Crystals of three elements: density and volume per atom

The table below lists the density and volume per atom of 8 crystals of three elements, calculated with SevenNet-l3i5 in SevenNet.

| crystal | density (g/cm³) | volume per atom (Å³) |
|---|---|---|
| Ce2SO2 (P-3m1) | 6.210 | 18.41 |
| Th2CeO6 (Immm) | 8.967 | 14.41 |
| ReWO6 (P4/mmm) | 6.902 | 14.02 |
| InCuO2 (P4mm) | 6.303 | 13.86 |
| ScMnO3 (P6_3/mmc) | 4.241 | 11.58 |
| ZrHfO4 (Pban) | 8.030 | 11.50 |
| Ni4SiGe (Pmc2_1) | 8.122 | 11.43 |
| Zn2P2O7 (C2/m) | 4.106 | 11.20 |

The density does not follow the volume per atom in any clear way here. To find a density, divide the mean atomic mass in u by the volume per atom in Å³, then multiply by 1.6605. The result is in g/cm³. ScMnO3 and Ni4SiGe have nearly the same volume per atom (11.58 Å³ and 11.43 Å³), but their density differs clearly: 4.241 g/cm³ against 8.122 g/cm³.